The table gives calculated values of the shear modulus and maximum zone-centre phonon frequency without LO shift for 8 crystals of space group Cm. The calculations were done in SevenNet 0.13.0 with SevenNet-l3i5.

| crystal | shear modulus (GPa) | max. phonon at Γ, no LO shift (cm⁻¹) |
|---|---|---|
| InPtRuSb | 25.2 | 190.97 |
| FeCo2Pt | 61.6 | 296.19 |
| Mg4TeSeS2 | 16.8 | 320.84 |
| Al5NiCu | 35.2 | 369.83 |
| Al3SbAsP | 29.0 | 376.67 |
| Bi2TeC | 23.1 | 400.44 |
| In8SbN7 | 30.8 | 506.99 |
| MgZn2Cd3O6 | 26.9 | 518.25 |

MgZn2Cd3O6 has the highest maximum zone-centre phonon frequency without LO shift in the table (518.25 cm⁻¹), while the lowest maximum zone-centre phonon frequency without LO shift belongs to InPtRuSb (190.97 cm⁻¹). Knowing the maximum zone-centre phonon frequency without LO shift of a crystal here does not say much about its shear modulus.